Table 1 gives calculated values of formation energy, mean nearest-neighbour distance and density for 13 crystals of space group I4mm. The calculations used PBE and were run in VASP 6.6.1. The column of mean atomic masses is derived from the formulas, not from the calculations.

\begin{tabular}{lrrrr}
\hline
crystal & formation energy (eV/atom) & mean nearest-neighbour distance (Å) & mean atomic mass (u) & density (g/cm³) \\
\hline
CdPb2Te2Se & -0.3952 & 3.038 & 143 & 7.57 \\
Ga4Bi3Sb & 0.0404 & 2.909 & 128 & 7.87 \\
BaNi2SiPb & -0.3069 & 2.577 & 98 & 7.19 \\
SnP & -0.0183 & 2.637 & 75 & 5.47 \\
ZrHfNbN3 & -1.5172 & 2.216 & 67 & 9.68 \\
KLaWO4 & -2.3150 & 2.124 & 61 & 7.06 \\
SrLuGaO4 & -2.6468 & 2.062 & 57 & 7.45 \\
La3ScCl4O4 & -3.0913 & 2.511 & 56 & 4.83 \\
Rb2TaNbO6 & -2.5726 & 2.105 & 54 & 5.27 \\
VSiGe & -0.2393 & 2.603 & 51 & 6.07 \\
KLaMoO4 & -2.3482 & 2.128 & 48 & 5.59 \\
KLaCrO4 & -2.3759 & 2.096 & 42 & 5.24 \\
NaYVO4 & -2.6251 & 1.994 & 32 & 4.57 \\
\hline
\end{tabular}

Across the table, the mean nearest-neighbour distance is largest for CdPb2Te2Se and smallest for NaYVO4. The two values are 3.038 Å and 1.994 Å. The data show a tendency for the formation energy and the mean nearest-neighbour distance to move together. A crystal with a higher formation energy mostly has a larger mean nearest-neighbour distance. KLaCrO4 runs against this tendency when compared with La3ScCl4O4. Its formation energy is higher, with -2.3759 eV/atom as opposed to -3.0913 eV/atom. Its mean nearest-neighbour distance, however, is smaller, with 2.096 Å as opposed to 2.511 Å. In the series KLaCrO4 2.096 Å, KLaMoO4 2.128 Å, KLaWO4 2.124 Å, one element moves down a group while the rest stays fixed. The mean nearest-neighbour distance does not change in one direction along it.

Volumes from PBE tend to exceed measured values a little. As a result, the calculated densities are slightly low.